A survey of minimum direct gap, volume per atom and density in crystals that contain gallium

Using VASP with mBEEF, the minimum direct gap, volume per atom and density were calculated for 9 crystals that contain gallium, and the results are gathered in the table.

| crystal | minimum direct gap (eV) | volume per atom (Å³) | density (g/cm³) |
|---|---|---|---|
| LaGaO3 (cubic perovskite) | 4.25 | 11.618 | 7.34 |
| ScGaIn2N4 (R3m) | 1.61 | 11.547 | 7.20 |
| TaNbGa2O8 (P2) | 3.90 | 10.662 | 7.03 |
| Ga2O3 (R-3c) | 3.58 | 9.774 | 6.37 |
| GaAlAs2 (P-4m2) | 1.59 | 22.729 | 4.50 |
| GaAlAs2 (R3m) | 1.32 | 22.852 | 4.48 |
| GaAlAs2 (I-42d) | 1.75 | 22.923 | 4.46 |
| Al2GaAs3 (I-4m2) | 1.81 | 22.891 | 4.21 |
| Al2GaP3 (I-4m2) | 2.33 | 20.402 | 2.94 |

- The volume per atom and the density tend to run counter to each other, with a larger volume per atom generally accompanied by a lower density.
- LaGaO3 does not fit this tendency: its volume per atom is larger than that of Ga2O3 (11.618 Å³ against 9.774 Å³), yet its density is higher (7.34 g/cm³ against 6.37 g/cm³).
- A mean atomic mass of 51.33 u for LaGaO3, against 37.49 u for Ga2O3, is why LaGaO3 ends up denser even though its atoms take up more room. Density is mean atomic mass divided by volume per atom, and here the mass difference outweighs the volume difference.
- GaAlAs2 (R3m) and Al2GaP3 also go against the tendency. With 22.852 Å³, GaAlAs2 (R3m) has the larger volume per atom of the two (Al2GaP3: 20.402 Å³), but its density of 4.48 g/cm³ is higher than the 2.94 g/cm³ found for Al2GaP3.
- GaAlAs2 (R3m) is the denser of the two even though its volume per atom is larger. The reason is that its atoms are heavier on average, with a mean atomic mass of 61.64 u against 36.10 u for Al2GaP3. Since density is mean atomic mass divided by volume per atom, the heavier atoms more than make up for the extra room.